Crystals that contain arsenic: mean nearest-neighbour distance and minimum direct gap

Below are 7 crystals that contain arsenic with their mean nearest-neighbour distance and minimum direct gap. We computed them with PBE, using GPAW 26.7.0. Mean atomic masses come from the formulas, not from the calculations.

```
crystal,structure,mean nearest-neighbour distance (Å),minimum direct gap (eV),mean atomic mass (u)
Al4As3P,P-43m,2.44,1.388,45
NaBeAs,P6_3/mmc,2.53,1.351,36
LiGaAsCl,I2_12_12_1,2.42,1.212,47
ZnCdAs4,F222,2.53,0.684,80
AlGa5As4P2,R3,2.44,0.678,61
K2PdAs2,Cmcm,2.85,0.667,67
CaCd2As2,P-3m1,2.80,0.210,83
```

In minimum direct gap, CaCd2As2 sits at the bottom with 0.210 eV. Al4As3P sits at the top with 1.388 eV. In most cases, the crystal with the larger minimum direct gap has the lower mean atomic mass. Al4As3P is an exception. Its minimum direct gap is larger than that of NaBeAs (1.388 eV against 1.351 eV), but its mean atomic mass is higher (45 u against 36 u). ZnCdAs4 and AlGa5As4P2 have nearly the same minimum direct gap (0.684 eV and 0.678 eV). Their mean atomic mass differs clearly: 80 u against 61 u.